The table holds 7 crystals of space group Pmmm that contain hydrogen. It lists their lattice parameter b and lattice parameter a. VASP was used to compute these with PBEsol. Not all of these crystals are known to be makeable. Calculations like these cannot decide that. Some exist only on paper.

\begin{tabular}{lrr}
\hline
crystal & b (Å) & a (Å) \\
\hline
KMgHBr2 & 3.936 & 3.812 \\
NaZnHI2 & 4.033 & 3.707 \\
MgAgHBr2 & 3.621 & 3.610 \\
NaZnHBr2 & 3.737 & 3.512 \\
NaZnHCl2 & 3.531 & 3.411 \\
ScCrH2 & 3.179 & 2.970 \\
ScCoH2 & 3.243 & 2.739 \\
\hline
\end{tabular}

Of all crystals here, KMgHBr2 has the largest lattice parameter a. Its value is 3.812 Å. The smallest lattice parameter a is that of ScCoH2, at 2.739 Å. Crystals with a larger lattice parameter b mostly have a larger lattice parameter a as well. This is a tendency, not a strict rule. Compare NaZnHI2 with KMgHBr2. The lattice parameter b is larger for NaZnHI2, at 4.033 Å against 3.936 Å. The lattice parameter a of NaZnHI2, 3.707 Å, is nevertheless smaller than that of KMgHBr2, 3.812 Å. Only one element differs along NaZnHCl2 3.411 Å, NaZnHBr2 3.512 Å, NaZnHI2 3.707 Å. It moves down the periodic table within its group. The lattice parameter a goes up each time.